### Table: longitudinal speed of sound, Poisson's ratio, mean nearest-neighbour distance and minimum optical phonon frequency for crystals of space group Pmn2_1

Below are calculated longitudinal speed of sound, Poisson's ratio, mean nearest-neighbour distance and minimum optical phonon frequency for 6 crystals of space group Pmn2_1. The method throughout is PET-MAD-S 1.6+D3(BJ), and the code is UPET.

| crystal | longitudinal speed of sound (km/s) | Poisson's ratio | mean nearest-neighbour distance (Å) | min. optical phonon at Γ (cm⁻¹) |
|---|---|---|---|---|
| RuAsP | 6.5 | 0.18 | 2.338 | 128.20 |
| IrPS | 6.1 | 0.26 | 2.251 | 127.02 |
| ZrTiPt2Si2 | 5.3 | 0.29 | 2.510 | 75.72 |
| NbIrS | 5.0 | 0.32 | 2.430 | 103.84 |
| NbVO5 | 6.5 | 0.34 | 1.757 | 34.56 |
| LiAgH2 | 3.6 | 0.35 | 1.852 | 31.30 |

Crystals with a higher minimum optical phonon frequency tend to have a lower Poisson's ratio, though this is a tendency and not a strict rule. For NbIrS and ZrTiPt2Si2 the rule breaks down. The minimum optical phonon frequency is 103.84 cm⁻¹ for NbIrS and 75.72 cm⁻¹ for ZrTiPt2Si2, while the Poisson's ratio is 0.32 for NbIrS and 0.29 for ZrTiPt2Si2, so the Poisson's ratio of NbIrS is higher. The minimum optical phonon frequency barely differs between RuAsP (128.20 cm⁻¹) and IrPS (127.02 cm⁻¹). The Poisson's ratio does: 0.18 against 0.26.